This log entry collects the ionisation energy, electron affinity and minimum direct gap of 7 sheets that contain antimony, calculated at the PBE level in GPAW with local orbitals.

```
crystal     ionisation energy (eV)  electron affinity (eV)  minimum direct gap (eV)
BiSb3Te6                       4.9                    4.18                     0.99
SnBiSbTe4                      4.9                    4.14                     0.89
Sb2S3                          5.5                    4.19                     1.47
Sb2Se3                         5.0                    4.22                     0.91
Sb2Te3                         4.7                    3.96                     0.85
Sb4Te2Se3S                     5.0                    4.47                     0.81
BiSb3Se6                       5.4                    4.77                     0.98
```

Crystals with a larger electron affinity tend to have a higher ionisation energy as well, though not in every case. An exception is Sb4Te2Se3S against Sb2S3. Its electron affinity is larger (4.47 eV against 4.19 eV), yet its ionisation energy is lower (5.0 eV against 5.5 eV). Range of ionisation energy: from 4.7 eV for Sb2Te3 up to 5.5 eV for Sb2S3.